Computed volume per atom, formation energy and density of crystals that contain boron

We run Quantum ESPRESSO 7.5 with PBE on 12 crystals that contain boron and report their calculated volume per atom, formation energy and density in the table.

\begin{tabular}{lrrrr}
\hline
crystal & structure & volume per atom (Å³) & formation energy (eV/atom) & density (g/cm³) \\
\hline
AlBN2 & P-6m2 & 10.222 & -0.43 & 2.672 \\
GaB3P4 & P-43m & 13.830 & -0.20 & 3.393 \\
Al5Ga3B2As10 & R3m & 21.994 & -0.10 & 4.209 \\
Sc8AlBN10 & R-3m & 10.595 & -1.45 & 4.212 \\
GaBC & P-6m2 & 10.899 & 0.24 & 4.700 \\
YScBN3 & P3m1 & 10.517 & -0.53 & 4.913 \\
MoB4 & Immm & 8.514 & -0.18 & 5.429 \\
Zr2NbB6 & R-3m & 9.906 & -0.93 & 6.337 \\
MnMoB2 & I4\_1md & 9.455 & -0.47 & 7.574 \\
Ni2B & I4/mcm & 8.777 & -0.28 & 8.084 \\
Hf3BC2 & I4/mmm & 13.052 & -0.79 & 12.093 \\
ReWB & Fmmm & 12.022 & -0.22 & 17.536 \\
\hline
\end{tabular}

Sorting by the formation energy leaves the density without any clear pattern. The mean formation energy reaches -0.02 eV/atom among the 3 crystals that contain gallium and -0.59 eV/atom among the rest.

Measured volumes are usually a little smaller than those from PBE, and measured densities correspondingly a little higher.